Maximum zone-centre phonon frequency without LO shift, elastic constant C33, formation energy and minimum optical phonon frequency in a set of crystals that contain magnesium

This table covers 7 crystals that contain magnesium. For each crystal it gives the maximum zone-centre phonon frequency without LO shift, elastic constant C33, formation energy and minimum optical phonon frequency. The values come from calculations with SevenNet-l3i5, run in SevenNet 0.13.0.

| crystal | max. phonon at Γ, no LO shift (cm⁻¹) | C33 (GPa) | formation energy (eV/atom) | min. optical phonon at Γ (cm⁻¹) |
|---|---|---|---|---|
| Mg3ZnSe4 (P4/mmm) | 211.0 | 105.6 | -1.01 | -72.3 |
| Li4Mg2SnPb (R-3m) | 293.7 | 62.6 | -0.29 | 41.3 |
| Mg3Zn2Se2S3 (R3m) | 369.6 | 89.5 | -1.13 | 30.9 |
| MgHgO2 (P3m1) | 516.5 | 180.3 | -1.33 | 65.1 |
| Mg2AlGa3O8 (R-3m) | 662.2 | 304.9 | -2.34 | 120.7 |
| MgGa3InCdO8 (R3m) | 662.9 | 276.5 | -1.80 | 97.6 |
| Mg4TiSiO8 (P3m1) | 887.7 | 291.1 | -2.77 | 115.6 |

The highest elastic constant C33 belongs to Mg2AlGa3O8. The lowest elastic constant C33 belongs to Li4Mg2SnPb. Where the formation energy is higher, the elastic constant C33 is usually lower. Compare Mg3ZnSe4 with Mg3Zn2Se2S3. The formation energy is higher for Mg3ZnSe4 (-1.01 eV/atom against -1.13 eV/atom). The elastic constant C33 is higher for Mg3ZnSe4 (105.6 GPa against 89.5 GPa). This runs against the tendency. In the table, a negative phonon frequency stands for an imaginary frequency. An imaginary frequency means that the structure is not stable in this form.